Calculations with PET-OMAD-S in UPET 0.3.1 provided the minimum optical phonon frequency and elastic constant C13 of the 11 crystals that contain nitrogen collected in the following table. Of the quantities listed, the mean atomic mass alone is taken from the formula and not from the calculations.

```
crystal             mean atomic mass (u)  min. optical phonon at Γ (cm⁻¹)  C13 (GPa)
HfGeN2 (P-6m2)                        70                           -132.5       38.9
Ga5BSb2N4 (P3m1)                      55                             26.1       39.0
Cu4BN2Cl (P4/mmm)                     41                             49.4       91.4
Zr2HfTaN4 (P3m1)                      75                             51.0      149.4
Y3Sc2GaN6 (P3m1)                      43                             69.8       90.1
ZrTi4Nb3N8 (R3m)                      42                             76.4      206.2
Zr2VCN2 (I4mm)                        46                             98.0      101.7
Sc2AlGa2N5 (I-4m2)                    33                             98.6      132.1
ZrHf2C2N (P-3m1)                      81                            101.8      140.9
TaNbCN (P31m)                         75                            148.3      161.4
B7PN6 (I-4m2)                         14                            243.5      184.3
```

Of all the entries, ZrTi4Nb3N8 shows the highest elastic constant C13 (206.2 GPa), while HfGeN2 shows the lowest elastic constant C13 (38.9 GPa). The table shows a tendency for the elastic constant C13 to increase along with the minimum optical phonon frequency, such that crystals with a higher minimum optical phonon frequency mostly have a higher elastic constant C13. Zr2VCN2 and Zr2HfTaN4 do not follow the tendency. The minimum optical phonon frequency is 98.0 cm⁻¹ for Zr2VCN2 and 51.0 cm⁻¹ for Zr2HfTaN4, so higher for Zr2VCN2, while the elastic constant C13 of Zr2VCN2 (101.7 GPa) is lower than that of Zr2HfTaN4 (149.4 GPa). In the comparison of ZrHf2C2N with ZrTi4Nb3N8, the expected relation is again not observed: ZrHf2C2N shows the higher minimum optical phonon frequency (101.8 cm⁻¹ versus 76.4 cm⁻¹), and yet its elastic constant C13 of 140.9 GPa is lower than the value of 206.2 GPa for ZrTi4Nb3N8. On average, the elastic constant C13 is 87.1 GPa for the 3 crystals that contain gallium and 134.3 GPa for the others. By convention, imaginary phonon frequencies are listed in the table as negative numbers. Their presence means that the crystal is unstable in the form considered.